Table of volume per atom and density across crystals that contain oxygen

For 11 crystals that contain oxygen we calculated the volume per atom and density with PBEsol0, using the unnamed code. The results are collected in the table below.

```
crystal           volume per atom (Å³)  density (g/cm³)
HfZnO3 (R-3)                    11.286              8.6
BiFeO3 (R3c)                    12.113              8.6
HfPb3O8 (Immm)                  13.179              9.7
HfZn2SnO6 (R3)                  11.198              7.8
ZnSnO3 (R-3)                    11.095              6.9
Hf3PbO8 (Immm)                  12.616              9.5
HfPbO4 (I4_1md)                 12.895              9.7
PbO2 (rutile)                   13.473              9.8
HfO2 (Pca2_1)                   10.882             10.7
HfO2 (rutile)                   12.330              9.4
Ba2SnO4 (I4/mmm)                15.868              6.8
```

In this table, volume per atom and density show no clear relation to each other. Dividing the mean atomic mass (in u) by the volume per atom (in Å³) and multiplying by 1.6605 gives the density in g/cm³. For the 3 crystals that contain zinc, the mean volume per atom comes to 11.193 Å³. For all others it comes to 12.919 Å³.